### Band gap and lattice parameter a of crystals of space group R-3m that contain bismuth

For 11 crystals of space group R-3m that contain bismuth, the band gap and lattice parameter a were calculated with LDA. The calculations were run in VASP, and the results are collected in the table below. Unlike the other columns, the mean atomic mass comes from the formula alone.

| crystal | band gap (eV) | mean atomic mass (u) | a (Å) |
|---|---|---|---|
| MgZrBi2 | 0.00 | 133.37 | 4.10 |
| Bi2S3 | 0.31 | 102.83 | 3.98 |
| LiBiF4 | 4.16 | 48.65 | 4.00 |
| GeBi2Te4 | 0.34 | 143.00 | 4.30 |
| PbBi2Te4 | 0.31 | 162.22 | 4.40 |
| Bi2Se3 | 0.00 | 130.97 | 4.12 |
| CuBi | 0.00 | 136.26 | 3.88 |
| PbBi | 0.00 | 208.09 | 4.48 |
| Bi2Te2S | 0.00 | 141.04 | 4.22 |
| AgBiO2 | 0.71 | 87.21 | 3.62 |
| MgHfBi2 | 0.00 | 155.19 | 4.09 |

The lattice parameter a ranges from 3.62 Å for AgBiO2 to 4.48 Å for PbBi. The lattice parameter a and the mean atomic mass tend to increase together. The tendency does not hold for LiBiF4 and CuBi: LiBiF4 has the larger lattice parameter a, 4.00 Å against 3.88 Å, but a lower mean atomic mass, 48.65 u against 136.26 u. Among the 3 entries that contain tellurium, the mean lattice parameter a is 4.31 Å. Among the other entries, it is 4.03 Å.

Band gaps calculated with LDA are usually smaller than measured ones.